Here we look at 13 films with (010) faces. Their minimum direct gap, ionisation energy and mean nearest-neighbour distance were calculated with PBEsol, using GPAW, and are given in the table.

| crystal | crystal structure | film | minimum direct gap (eV) | ionisation energy (eV) | mean nearest-neighbour distance (Å) |
|---|---|---|---|---|---|
| Rb2S(010) | Pnma | 7.6 Å | 1.471 | 2.9 | 3.111 |
| Pb6SeS5(010) | C2/m | 12.6 Å | 0.897 | 4.5 | 2.758 |
| Ge3Te2S(010) | Cm | 4.0 Å | 0.826 | 4.7 | 2.592 |
| Ca2Ge2Te3Se3(010) | Cm | 9.6 Å | 0.835 | 4.8 | 2.639 |
| In3As2P(010) | Imm2 | 19.2 Å | 0.514 | 4.9 | 2.571 |
| Cu2GeSe3(010) | Cc | 11.8 Å | 0.264 | 4.9 | 2.367 |
| Al5InAs6(010) | Cm | 6.1 Å | 0.379 | 5.3 | 2.466 |
| Al2AsP(010) | Pmc2_1 | 6.8 Å | 1.542 | 5.4 | 2.380 |
| Al3As2P(010) | Cc | 17.9 Å | 1.317 | 5.4 | 2.391 |
| BaTiAg2Se4(010) | I222 | 3.7 Å | 1.699 | 5.6 | 2.536 |
| InBiS3(010) | P2_1/m | 7.7 Å | 1.872 | 5.7 | 2.500 |
| Ag2GeS3(010) | Cmc2_1 | 6.9 Å | 1.237 | 5.7 | 2.277 |
| TiSiO4(010) | Cmmm | 6.3 Å | 1.456 | 7.8 | 1.791 |

The largest mean nearest-neighbour distance we found belongs to Rb2S(010), at 3.111 Å. The smallest belongs to TiSiO4(010), at 1.791 Å. In general, the ionisation energy goes down as the mean nearest-neighbour distance goes up, although not in every case. BaTiAg2Se4(010) and Cu2GeSe3(010) depart from this pattern. The mean nearest-neighbour distance is larger for BaTiAg2Se4(010) (2.536 Å) than for Cu2GeSe3(010) (2.367 Å), yet the ionisation energy of BaTiAg2Se4(010), at 5.6 eV, is higher than the 4.9 eV found for Cu2GeSe3(010). The same thing happens with InBiS3(010) and Al2AsP(010). Even though InBiS3(010) has the larger mean nearest-neighbour distance, at 2.500 Å versus 2.380 Å, its ionisation energy is higher: 5.7 eV for InBiS3(010) and 5.4 eV for Al2AsP(010).